Using VASP, we computed the substitution energy, change in volume per atom and density of states near the Fermi level of 10 point defects in crystals that contain tantalum at the rev-vdW-DF2 level. The results are listed in the table.

| crystal | crystal structure | defect | substitution energy (eV) | change in volume (%) | DOS within 0.4 eV of the Fermi level (states/eV per atom) |
|---|---|---|---|---|---|
| TaReMo2S8 | Pmm2 | Br-doped, cell of 24 atoms | 0.19 | 1.966 | 0.31 |
| TaWTe2Se2 | P3m1 | Br-doped, +2% biaxial strain in the (0001) plane, cell of 24 atoms | -0.55 | 0.275 | 0.28 |
| TaMoSe2S2 | P-6m2 | P-doped, cell of 24 atoms | 2.11 | -0.216 | 0.45 |
| ZrTaTe4 | P-3m1 | Nb-doped, cell of 24 atoms | -0.36 | -0.281 | 0.51 |
| TaWTe4 | P-6m2 | Ga-doped, cell of 24 atoms | 1.66 | -0.380 | 0.64 |
| TaMoS4 | P-6m2 | Cl-doped, cell of 24 atoms | 0.65 | -0.983 | 0.46 |
| HfTaSe4 | P-3m1 | As-doped, cell of 24 atoms | 1.69 | -1.019 | 0.38 |
| TaWSe2S2 | P3m1 | Cl-doped, cell of 24 atoms | 0.83 | -1.513 | 0.41 |
| HfTaSnSe6 | P3m1 | Al-doped, cell of 36 atoms | -1.10 | -1.654 | 0.34 |
| TaPtSe4 | P-3m1 | Cr-doped, cell of 24 atoms | -0.15 | -1.706 | 0.46 |

The largest change in volume per atom in the table belongs to Br-doped TaReMo2S8 (1.966 %) and the smallest change in volume per atom to Cr-doped TaPtSe4 (-1.706 %). Within this set, the change in volume per atom and the density of states near the Fermi level show no clear relation to each other. Averaged over the 3 crystals that contain molybdenum, the change in volume per atom is 0.256 %, against -0.897 % for the others. All defects considered are neutral, with energies given for atoms exchanged with the pure elements.